Calculated distance to the site's neighbours and change in volume per atom of point defects in crystals that contain silicon

For 8 point defects in crystals that contain silicon, distance to the site's neighbours and change in volume per atom were computed. The method was GFN1-xTB, and the program was tblite 0.8.0. The table shows the results.

| crystal | crystal structure | defect | mean distance to neighbours (Å) | change in volume (%) |
|---|---|---|---|---|
| Si3Ge4Sn | Amm2 | 25% Bi, −2.4% biaxial strain in the (010) plane | 2.754 | 5.55 |
| Si2Sn | Cm | In-doped, cell of 36 atoms | 2.718 | −0.64 |
| Si5Sn | I-4m2 | In-doped, cell of 30 atoms | 2.669 | −0.45 |
| SiGe2Sn | P3m1 | 12.5% As, +2% biaxial strain in the (0001) plane | 2.661 | −3.93 |
| Si2GeSn | P-4m2 | Sb-doped, +0.75% biaxial strain in the (001) plane, cell of 32 atoms | 2.617 | −0.31 |
| Si3Ge10Sn3 | Imm2 | As-doped, cell of 32 atoms | 2.548 | −1.18 |
| SiGe3 | R3m | Al-doped, cell of 64 atoms | 2.501 | 0.18 |
| Si | R-3m | 3.12% P, −2% biaxial strain in the (111) plane | 2.360 | −0.23 |

The change in volume per atom varies without clear relation to the distance to the site's neighbours. Si3Ge4Sn with 25% Bi has the largest distance to the site's neighbours in the table, 2.754 Å. The smallest distance to the site's neighbours belongs to Si with 3.12% P, with 2.360 Å.